Here 10 crystals that contain copper are listed with formation energy and density. These values were calculated in CP2K with LDA.

```
crystal     structure  formation energy (eV/atom)  density (g/cm³)
Cu3PS4             Pm                      −0.340             4.37
CuSn4            Ccce                       0.076             7.86
CuSe         P6_3/mmc                      −0.100             6.19
InCuAsCl   I2_12_12_1                      −0.291             5.12
In2CuAgS4       P-4m2                      −0.565             5.05
Mg2ZnCuO4      P4/mmm                      −1.996             5.44
AlInCu2O4        C2/m                      −1.754             5.98
MgIn4CuS8       F-43m                      −0.747             4.55
NiCu        CsCl type                       0.110             9.63
ZnGaCu           Pmmm                      −0.001             7.25
```

The density and the formation energy tend to rise together in this table. One exception is Mg2ZnCuO4. Its density of 5.44 g/cm³ exceeds the 4.37 g/cm³ of Cu3PS4. Its formation energy, −1.996 eV/atom, is nevertheless lower than the −0.340 eV/atom of Cu3PS4. Split the table by whether the crystals contain sulfur. The 3 that do have a mean density of 4.66 g/cm³. The others have a mean of 6.78 g/cm³. The density is highest for NiCu (9.63 g/cm³). It is lowest for Cu3PS4 (4.37 g/cm³).